## Results for crystals of space group P-3m1 that contain indium: elastic constant C12 and density

This section reports calculated elastic constant C12 and density for 16 crystals of space group P-3m1 that contain indium. All values were obtained with SevenNet-l3i5 as implemented in SevenNet 0.13.0.

| crystal | C12 (GPa) | density (g/cm³) |
|---|---|---|
| LuGa2InO6 | 123.4 | 7.23 |
| Ga2InBiO6 | 120.4 | 7.20 |
| La2ScIn9 | 37.6 | 7.17 |
| AlGaIn2O4 | 84.0 | 6.34 |
| In3Te2S | 33.3 | 6.24 |
| Ga3InCu4O8 | 87.1 | 6.08 |
| AlIn2Cu3O6 | 96.4 | 5.87 |
| AlGa2InO6 | 185.1 | 5.70 |
| AlInCu2O4 | 93.7 | 5.69 |
| ScInCu2O4 | 71.8 | 5.35 |
| Al2GaInO6 | 165.1 | 5.26 |
| AlInCu2Se4 | 31.2 | 4.90 |
| Sc2GaInO6 | 181.2 | 4.87 |
| Sc2GaInSe6 | 61.5 | 4.63 |
| AlInCu2S4 | 35.3 | 3.90 |
| Sc2GaInS6 | 91.1 | 3.39 |

Sorting the crystals by density does not bring out any consistent trend in the elastic constant C12. Descending one group of the periodic table gives the series AlInCu2O4 5.69 g/cm³, AlInCu2S4 3.90 g/cm³, AlInCu2Se4 4.90 g/cm³, along which the density does not vary monotonically.